Values of maximum gap near the Fermi level and maximum atomic spin moment are given for 6 point defects in crystals that contain arsenic. All were obtained from PBEsol calculations performed with SIESTA. The structures used here had been relaxed previously with a separate method, r2SCAN.

```json
[
  {"crystal": "RbAsF6", "crystal structure": "R-3", "defect": "F vacancy, cell of 23 atoms", "max. gap near the Fermi level (eV)": 2.5, "max. spin moment of an atom (μB)": 0.40},
  {"crystal": "Rb3As5O9", "crystal structure": "P31m", "defect": "Si-doped, cell of 34 atoms", "max. gap near the Fermi level (eV)": 1.6, "max. spin moment of an atom (μB)": 0.62},
  {"crystal": "Al4As3P", "crystal structure": "P-43m", "defect": "P vacancy, cell of 31 atoms", "max. gap near the Fermi level (eV)": 1.2, "max. spin moment of an atom (μB)": 0.13},
  {"crystal": "Na3AsSe3", "crystal structure": "R3c", "defect": "Ge-doped, cell of 28 atoms", "max. gap near the Fermi level (eV)": 0.9, "max. spin moment of an atom (μB)": 0.35},
  {"crystal": "AlInAs2", "crystal structure": "R3m", "defect": "As vacancy (next to 3 Al and 1 In), cell of 27 atoms", "max. gap near the Fermi level (eV)": 0.5, "max. spin moment of an atom (μB)": 0.15},
  {"crystal": "InAs", "crystal structure": "zinc blende", "defect": "12.5% Nb", "max. gap near the Fermi level (eV)": 0.2, "max. spin moment of an atom (μB)": 1.51}
]
```

The values show no systematic dependence of the maximum gap near the Fermi level on the maximum atomic spin moment.